## Gap between filled and empty levels and maximum atomic spin moment of point defects in crystals that contain oxygen

11 point defects in crystals that contain oxygen, gap between filled and empty levels and maximum atomic spin moment. All values calculated with LDA in Quantum ESPRESSO. Geometry relaxation was done separately, with PBEsol.

| crystal | crystal structure | defect | gap between filled and empty levels (eV) | max. spin moment of an atom (μB) |
|---|---|---|---|---|
| LaYO3 | P-3m1 | 16.7% Ba | 0.000 | 0.119 |
| ScAl2GaO6 | R3 | Ga vacancy, cell of 39 atoms | 0.000 | 0.333 |
| ZrHf3O8 | Pmm2 | Nb-doped, cell of 24 atoms | 0.000 | 0.440 |
| Zr3HfO8 | Amm2 | Zr vacancy (site 1 of 2), cell of 23 atoms | 0.000 | 0.001 |
| Li2AlGaO4 | C2/m | Al vacancy, cell of 31 atoms | 0.000 | 0.350 |
| Zr2HfSiO8 | I-4 | Zr vacancy (4-fold site), cell of 23 atoms | 0.017 | 0.568 |
| Sr2CaTeO6 | P2_1/c | 8.33% N | 0.033 | 0.575 |
| SiO2 | C2 | Ag-doped, cell of 24 atoms | 0.080 | 0.147 |
| Al2O3 | C2/m | Ge-doped, cell of 60 atoms | 0.119 | 0.157 |
| Zr2WMoO10 | Cm | 10% N | 0.277 | 0.389 |
| LiNO3 | R-3c | N vacancy, cell of 39 atoms | 0.884 | 0.277 |

Sorting by gap between filled and empty levels gives no clear pattern in maximum atomic spin moment.